### Calculated density, minimum direct gap, mean nearest-neighbour distance and formation energy of crystals of space group Pnma

For 10 crystals of space group Pnma, we calculated the density, minimum direct gap, mean nearest-neighbour distance and formation energy with PBE, using VASP, and the results are collected in the table below.

```
crystal  density (g/cm³)  minimum direct gap (eV)  mean nearest-neighbour distance (Å)  formation energy (eV/atom)
SnS                  4.9                     1.11                                 2.65                      -0.445
Na2S                 2.0                     2.15                                 2.79                      -1.034
ZnSO4                3.7                     3.85                                 1.57                      -1.404
Ba2ZnS3              4.4                     2.02                                 2.64                      -1.657
TaAsO5               4.9                     3.07                                 1.76                      -2.041
TiSO5                2.7                     2.17                                 1.57                      -2.067
AlGaO3               5.0                     2.45                                 1.85                      -2.239
LuInO3               8.7                     2.47                                 2.15                      -2.552
ScGaO3               5.2                     4.03                                 2.01                      -2.625
YHO2                 4.1                     4.79                                 1.50                      -2.662
```

The largest mean nearest-neighbour distance in the table belongs to Na2S (2.79 Å), and the smallest belongs to YHO2 (1.50 Å). There is a broad tendency for the mean nearest-neighbour distance to be smaller in crystals whose minimum direct gap is larger. An exception is ScGaO3: its minimum direct gap is larger than that of TiSO5 (4.03 eV against 2.17 eV), yet its mean nearest-neighbour distance is larger (2.01 Å against 1.57 Å). The minimum direct gap of Na2S (2.15 eV) is close to that of TiSO5 (2.17 eV), whereas their mean nearest-neighbour distance is clearly different (2.79 Å and 1.57 Å).